**Properties of films that contain silicon: band gap and electron affinity**

This table gives calculated band gap and electron affinity for 7 films that contain silicon. The calculations used optB88-vdW and were run in CP2K. The geometries come from an earlier relaxation with PBE.

\begin{tabular}{lrrrr}
\hline
crystal & crystal structure & film & band gap (eV) & electron affinity (eV) \\
\hline
SiC(10-10) & wurtzite & 13.4 Å, H-capped & 2.9 & 2.2 \\
SiGeO4(001) & P2\_1 & 21.4 Å & 2.5 & 5.7 \\
Si3N4(0001) & P6\_3/m & 5.9 Å & 2.2 & 4.1 \\
SiGe3(11-20) & P3m1 & 8.0 Å, H-capped & 1.4 & 3.5 \\
ZnAg2SiSe4(100) & I-4 & 12.0 Å & 1.1 & 4.6 \\
TiSiC2(11-20) & P6\_3mc & 8.0 Å & 0.9 & 3.7 \\
SiGe4(100) & C2/m & 17.4 Å, H-capped & 0.6 & 3.6 \\
\hline
\end{tabular}

Values of the band gap extend from 2.9 eV in the case of SiC(10-10) to 0.6 eV in the case of SiGe4(100). A trend linking the electron affinity to the band gap cannot be discerned among these values.